We run LDA calculations in SIESTA 5.4.2 on 10 crystals that contain silver and collect their band gap, volume per atom and longitudinal speed of sound in the table below.

| crystal | structure | band gap (eV) | volume per atom (Å³) | longitudinal speed of sound (km/s) |
|---|---|---|---|---|
| Ag3Au2 | R-3m | 0.00 | 16.40 | 3.7 |
| SrAgO2 | P4/mmm | 0.00 | 14.14 | 5.5 |
| AlCd2AgTe4 | I-42m | 0.95 | 31.30 | 3.5 |
| AlAg | R-3m | 0.00 | 15.82 | 4.8 |
| NaAg2 | cubic Laves | 0.00 | 19.39 | 4.0 |
| AgAu3 | Cu3Au type | 0.00 | 16.61 | 3.5 |
| NaGa2AgSe4 | I-4 | 0.94 | 24.73 | 3.7 |
| GaAgTe2 | I-42d | 0.27 | 29.17 | 3.7 |
| AlCdAgHgTe4 | I-4 | 0.57 | 31.42 | 3.4 |
| MgAgF3 | cubic perovskite | 1.82 | 11.28 | 5.7 |

- When the longitudinal speed of sound goes up, the volume per atom mostly goes down.
- GaAgTe2 breaks this: its longitudinal speed of sound is 3.7 km/s against 3.5 km/s for AgAu3, so it has the higher longitudinal speed of sound, yet its volume per atom of 29.17 Å³ is larger than the 16.61 Å³ of AgAu3.
- The 3 crystals that contain tellurium have a mean longitudinal speed of sound of 3.5 km/s, and the others have one of 4.4 km/s.

We cannot tell from calculations of this kind whether each crystal here can actually be made, and some are known only on paper.